We calculated the volume per atom and density of 12 crystals that contain chlorine with PET-MAD-S 1.6. The calculations were run in UPET. The results are in the table. We did not calculate the mean atomic mass. It comes directly from the formula of each crystal.

| crystal | volume per atom (Å³) | mean atomic mass (u) | density (g/cm³) |
|---|---|---|---|
| CsCdI2Cl (Pmmm) | 37.350 | 107 | 4.753 |
| Cs2Pb2Br3Cl3 (P-4m2) | 39.271 | 103 | 4.340 |
| BaHfGe2Cl (Cc) | 25.677 | 99 | 6.422 |
| Cs2Pb2Cl5F (Amm2) | 33.067 | 88 | 4.401 |
| Ag3SCl (R3) | 21.899 | 78 | 5.931 |
| BiCl2F (P4/mmm) | 33.016 | 75 | 3.758 |
| Cs3Rb2Cl5 (P4/mmm) | 33.464 | 75 | 3.706 |
| CsRbYTlCl6 (F-43m) | 36.372 | 72 | 3.307 |
| Cs2NaSbCl6 (P4/mmm) | 31.528 | 62 | 3.283 |
| IClO (R-3) | 26.583 | 59 | 3.714 |
| CaBrCl (Cmmm) | 31.025 | 52 | 2.773 |
| Na2CuBr2Cl (P3m1) | 22.363 | 51 | 3.772 |

Crystals with a higher density mostly have a higher mean atomic mass as well. This is a trend, not a strict rule. An exception is Na2CuBr2Cl. Its density is higher than that of CsRbYTlCl6, at 3.772 g/cm³ against 3.307 g/cm³. Its mean atomic mass is lower, though, at 51 u against 72 u. The atoms of CsRbYTlCl6 are heavier than those of Na2CuBr2Cl. Still, CsRbYTlCl6 has the lower density. This is because each atom takes more space, 36.372 Å³ against 22.363 Å³. The same happens with Ag3SCl and Cs2Pb2Br3Cl3. Ag3SCl has a higher density than Cs2Pb2Br3Cl3, 5.931 g/cm³ compared with 4.340 g/cm³. Its mean atomic mass is lower, though: 78 u compared with 103 u. Heavier atoms do not make Cs2Pb2Br3Cl3 denser than Ag3SCl. Its atoms take up more room, with 39.271 Å³ per atom against 21.899 Å³. So its density is lower.